Table of Fermi velocity and density of states near the Fermi level for crystals of three elements

The calculations used MS2 as implemented in GPAW 26.7.0. They were carried out for 12 crystals of three elements. The table gives the resulting Fermi velocity and density of states near the Fermi level. The calculations used structures relaxed earlier with r2SCAN. The mean atomic mass was taken from the formula. The calculations do not affect it.

| crystal | mean Fermi velocity (×10⁵ m/s) | DOS within 0.2 eV of the Fermi level (states/eV per atom) | mean atomic mass (u) |
|---|---|---|---|
| MnPd2Sn (Heusler) | 7.847 | 0.40 | 97 |
| InBSb2 (C222) | 7.839 | 0.47 | 92 |
| BSbN2 (R3m) | 5.069 | 0.22 | 40 |
| InAgAu (half-Heusler) | 11.215 | 0.40 | 140 |
| MgIr2Ge (Heusler) | 3.203 | 0.31 | 120 |
| InAuBi (half-Heusler) | 8.054 | 0.60 | 174 |
| BSbP2 (P3m1) | 12.315 | 0.24 | 49 |
| TiNbRu2 (P4/mmm) | 3.440 | 0.67 | 86 |
| LiZn2Rh (Heusler) | 8.666 | 0.31 | 60 |
| HfTiN2 (P4/mmm) | 7.721 | 0.39 | 64 |
| LiIn2Rh (Heusler) | 9.114 | 0.37 | 85 |
| YInAu2 (Heusler) | 8.412 | 0.41 | 149 |

The highest density of states near the Fermi level in the table belongs to TiNbRu2, with 0.67 states/eV per atom. The lowest belongs to BSbN2, with 0.22 states/eV per atom. In most pairs of crystals, the one with the higher mean atomic mass also has the higher density of states near the Fermi level. InAgAu does not fit this pattern when set beside TiNbRu2. Its mean atomic mass is higher, 140 u against 86 u. Its density of states near the Fermi level is lower, 0.40 states/eV per atom against 0.67 states/eV per atom. A further exception involves MgIr2Ge and HfTiN2. The mean atomic mass is 120 u for MgIr2Ge and 64 u for HfTiN2. So MgIr2Ge has the higher mean atomic mass. Its density of states near the Fermi level of 0.31 states/eV per atom is nevertheless lower than the 0.39 states/eV per atom of HfTiN2.